I ran SevenNet-l3i5 calculations in SevenNet 0.13.0 for 13 crystals of space group P-3m1, and the table gives their longitudinal speed of sound, maximum zone-centre phonon frequency without LO shift and formation energy.

<table>
<tr><th>crystal</th><th>longitudinal speed of sound (km/s)</th><th>max. phonon at Γ, no LO shift (cm⁻¹)</th><th>formation energy (eV/atom)</th></tr>
<tr><td>Al2GaInO6</td><td>7.627</td><td>694.1</td><td>-2.316</td></tr>
<tr><td>YIn2BiO6</td><td>5.355</td><td>587.4</td><td>-1.948</td></tr>
<tr><td>ScGa3Cu4O8</td><td>6.239</td><td>723.2</td><td>-1.575</td></tr>
<tr><td>Hf2TaC2N</td><td>5.801</td><td>605.1</td><td>-1.224</td></tr>
<tr><td>Al3Ni2Rh</td><td>5.700</td><td>316.1</td><td>-0.814</td></tr>
<tr><td>ScGa2InS6</td><td>5.200</td><td>345.6</td><td>-0.800</td></tr>
<tr><td>Al3Ni2Ru</td><td>6.086</td><td>323.2</td><td>-0.714</td></tr>
<tr><td>ZrWMo2N4</td><td>7.228</td><td>564.4</td><td>-0.565</td></tr>
<tr><td>CrMoN2</td><td>7.500</td><td>640.7</td><td>-0.445</td></tr>
<tr><td>HfMo2C3</td><td>6.913</td><td>614.5</td><td>-0.312</td></tr>
<tr><td>Ti3Ni2</td><td>4.971</td><td>233.3</td><td>-0.179</td></tr>
<tr><td>CoAgAs2</td><td>3.977</td><td>243.4</td><td>-0.115</td></tr>
<tr><td>Co3Ni2Ru</td><td>5.968</td><td>333.1</td><td>0.034</td></tr>
</table>

The maximum zone-centre phonon frequency without LO shift is highest for ScGa3Cu4O8 (723.2 cm⁻¹) and lowest for Ti3Ni2 (233.3 cm⁻¹). Where the maximum zone-centre phonon frequency without LO shift is higher, the longitudinal speed of sound is mostly higher too. An exception to this is YIn2BiO6. Its maximum zone-centre phonon frequency without LO shift (587.4 cm⁻¹) is higher than that of Al3Ni2Ru (323.2 cm⁻¹), yet its longitudinal speed of sound (5.355 km/s) is lower than the 6.086 km/s of Al3Ni2Ru. ScGa3Cu4O8 and ZrWMo2N4 likewise do not follow the tendency. With 723.2 cm⁻¹ against 564.4 cm⁻¹, ScGa3Cu4O8 has the higher maximum zone-centre phonon frequency without LO shift, while its longitudinal speed of sound, 6.239 km/s, is lower than the 7.228 km/s of ZrWMo2N4. I split the table into the 4 crystals that contain nickel and the others. The mean maximum zone-centre phonon frequency without LO shift is 301.4 cm⁻¹ in the first group and 557.6 cm⁻¹ in the second. Whether each of these crystals can actually be made is not something these calculations show, and some exist only on paper.